Below are the mean nearest-neighbour distance, elastic constant C12 and elastic constant C11 of 10 crystals that contain iron. All values come from MACE-MPA-0 calculations run in MACE 0.3.16.

| crystal | structure | mean nearest-neighbour distance (Å) | C12 (GPa) | C11 (GPa) |
|---|---|---|---|---|
| Fe4Ni | R-3m | 2.4703 | 120.2 | 308 |
| GaFe3C | Pm-3m | 2.0466 | 132.2 | 402 |
| MnAlFeCo | F-43m | 2.4750 | 142.3 | 252 |
| TiFe2Co2Ni7 | P-4m2 | 2.4924 | 145.2 | 289 |
| Fe2Co2Ni3Pt | P4mm | 2.5238 | 156.8 | 279 |
| Fe2CoPd | P3m1 | 2.5492 | 156.9 | 231 |
| TaFe2 | cubic Laves | 2.5503 | 165.4 | 262 |
| Fe2Co3Pt3 | P4mm | 2.5585 | 170.2 | 307 |
| FeNi2Pt | Heusler | 2.5446 | 213.0 | 167 |
| Fe2PtRu | P4/mmm | 2.6059 | 242.4 | 166 |

The mean nearest-neighbour distance and the elastic constant C12 mostly move together here. A crystal with a larger mean nearest-neighbour distance usually also has a higher elastic constant C12. For TaFe2 against FeNi2Pt it works the other way: the larger mean nearest-neighbour distance belongs to TaFe2 (2.5503 Å against 2.5446 Å), but the elastic constant C12 of TaFe2 is lower (165.4 GPa against 213.0 GPa).